# Calculated surface energy and mean nearest-neighbour distance for films with (10-10) faces that contain phosphorus

For 6 films with (10-10) faces that contain phosphorus, the table gives the surface energy and mean nearest-neighbour distance calculated with PET-OMat-S in UPET.

<table>
<tr><th>crystal</th><th>crystal structure</th><th>film</th><th>surface energy (J/m²)</th><th>mean nearest-neighbour distance (Å)</th></tr>
<tr><td>Mn2P(10-10)</td><td>P-62m</td><td>5.2 Å</td><td>1.91</td><td>2.301</td></tr>
<tr><td>BP(10-10)</td><td>wurtzite</td><td>5.5 Å</td><td>1.48</td><td>1.891</td></tr>
<tr><td>AlP(10-10)</td><td>NiAs type</td><td>9.3 Å</td><td>0.88</td><td>2.489</td></tr>
<tr><td>GaP(10-10)</td><td>wurtzite</td><td>13.5 Å</td><td>0.65</td><td>2.351</td></tr>
<tr><td>Ga5InAs3P3(10-10)</td><td>P31m</td><td>12.0 Å</td><td>0.47</td><td>2.409</td></tr>
<tr><td>Al3Ga3Sb3As2P(10-10)</td><td>P31m</td><td>12.5 Å</td><td>0.43</td><td>2.492</td></tr>
</table>

Surface energy ranges from 0.43 J/m² for Al3Ga3Sb3As2P(10-10) to 1.91 J/m² for Mn2P(10-10). In most cases, the crystals whose surface energy is higher have a smaller mean nearest-neighbour distance. One exception is Mn2P(10-10): its surface energy is higher than that of BP(10-10) (1.91 J/m² against 1.48 J/m²), yet its mean nearest-neighbour distance is larger (2.301 Å against 1.891 Å). The 3 crystals that contain gallium have a mean surface energy of 0.52 J/m², the others one of 1.42 J/m².